Here are 10 crystals that contain mercury, each with its longitudinal speed of sound, Debye temperature, Poisson's ratio and formation energy as calculated by PBEsol. The calculations were run in VASP 6.6.1.

```
crystal             longitudinal speed of sound (km/s)  elastic Debye temperature (K)  Poisson's ratio  formation energy (eV/atom)
LaCdHg2 (Heusler)                                2.933                          156.8           0.3647                     -0.5259
Cd2HgSeS2 (Imm2)                                 3.639                          186.0           0.3717                     -0.4587
Cd2HgSe3 (I-4m2)                                 3.346                          167.5           0.3690                     -0.4357
Mg4ZnHgAs4 (P3m1)                                4.230                          269.9           0.3092                     -0.4036
HgCdSe2 (P6_3mc)                                 3.219                          158.9           0.3732                     -0.3738
Zn3HgTe4 (P3m1)                                  3.415                          191.6           0.3142                     -0.3117
CdHg2SeS2 (Cmc2_1)                               3.349                          167.8           0.3773                     -0.3104
HgZnTe2 (R3m)                                    3.142                          168.9           0.3270                     -0.2522
HgZnTe2 (P3m1)                                   3.119                          167.0           0.3289                     -0.2443
Hg2TeSe (R3m)                                    2.843                          139.5           0.3632                     -0.1578
```

The longitudinal speed of sound and the Debye temperature are broadly linked, in that crystals with a higher longitudinal speed of sound mostly show a higher Debye temperature. The tendency does not hold everywhere. Compared with HgZnTe2 (R3m), Cd2HgSe3 has a higher longitudinal speed of sound (3.346 km/s against 3.142 km/s) but a lower Debye temperature (167.5 K against 168.9 K). The 4 crystals that contain zinc have a mean Debye temperature of 199.3 K, while the rest average 162.8 K.